Band gap, effective electron mass and effective hole mass in a set of crystals that contain tellurium

The table below lists the band gap, effective electron mass and effective hole mass of 7 crystals that contain tellurium, as calculated with PW91 in PySCF. All calculations start from geometries that had been relaxed with PBE. The mean atomic mass is obtained from the formula, not from the computational results.

```
crystal	structure	mean atomic mass (u)	band gap (eV)	electron mass (mₑ)	hole mass (mₑ)
Cs4Te5Se	Cm	125	0.43	0.442	1.9
Pb5Te4S	I4/mmm	158	0.49	0.183	0.1
Cs2TeSe2	Cmc2_1	110	0.74	0.543	1.5
HgTe	P3_221	164	0.59	0.424	0.6
Cs2Te3	Cmc2_1	130	0.48	0.528	1.0
CaPbTe2	P4/mmm	126	1.06	0.133	0.1
Cs4TeSe5	Cm	105	0.72	0.547	2.2
```

As a rule, those crystals whose effective electron mass is larger also have an effective hole mass that is larger. Not every pair follows the trend. Cs2TeSe2, whose effective electron mass is larger than that of Cs4Te5Se (0.543 mₑ versus 0.442 mₑ), has an effective hole mass of 1.5 mₑ, which is smaller than the 1.9 mₑ found for Cs4Te5Se. The 4 crystals that contain caesium have a mean effective electron mass of 0.515 mₑ, compared with 0.247 mₑ for the others. The effective electron mass is largest for Cs4TeSe5, with 0.547 mₑ, and smallest for CaPbTe2, with 0.133 mₑ.